For 12 point defects in crystals that contain tin, maximum shift of a host atom, outward shift of the neighbours and defect formation energy were calculated with PET-OMat-S+D3(BJ) using UPET 0.3.1 and are tabulated below.

```
crystal        crystal structure                                             defect  max. shift of a host atom (Å)  mean outward shift of neighbours (Å)  defect formation energy (eV)
Hf2Sn2SeS7                    Cm          S vacancy (site 3 of 5), cell of 23 atoms                           0.47                                   0.1                          2.33
SnPb2I6                    P-3m1                       Sn vacancy, cell of 35 atoms                           0.14                                   0.0                          2.25
HfSiGe2Sn4O16               Fmmm         Sn vacancy (site 1 of 2), cell of 23 atoms                           0.12                                   0.0                         11.14
Ge5SnN8                       Pm          N vacancy (site 4 of 8), cell of 27 atoms                           0.09                                   0.0                          2.49
ZrSnSeS3                    P3m1          S vacancy (site 2 of 3), cell of 23 atoms                           0.07                                   0.1                          3.81
SnPb2I4Br2                  P3m1          I vacancy (site 2 of 4), cell of 35 atoms                           0.26                                  -0.2                          2.58
TiSn3Se4S4                  P3m1         Sn vacancy (site 1 of 3), cell of 47 atoms                           1.04                                   0.0                          2.91
HfSnSe3S                    P3m1                 S-on-Hf antisite, cell of 24 atoms                           0.11                                  -0.1                          5.30
ZrSn2S6                     C2/m                       Sn vacancy, cell of 26 atoms                           1.26                                   0.1                          3.18
TiSnSeS3                    P3m1  Ti-on-Sn antisite (next to 6 S), cell of 36 atoms                           0.13                                  -0.1                         -2.08
PtSnS4                     P-3m1         S vacancy (next to 3 Pt), cell of 23 atoms                           0.05                                   0.0                          2.30
ZrSnSe2S2                   P3m1                Zr-on-Sn antisite, cell of 24 atoms                           0.13                                   0.0                         -2.70
```

No clear link between maximum shift of a host atom and outward shift of the neighbours appears in these data. The largest maximum shift of a host atom belongs to the Sn vacancy in ZrSn2S6, at 1.26 Å. The smallest maximum shift of a host atom belongs to the S vacancy in PtSnS4, at 0.05 Å.

Each defect is neutral, and its energy assumes exchange of atoms with the pure elements.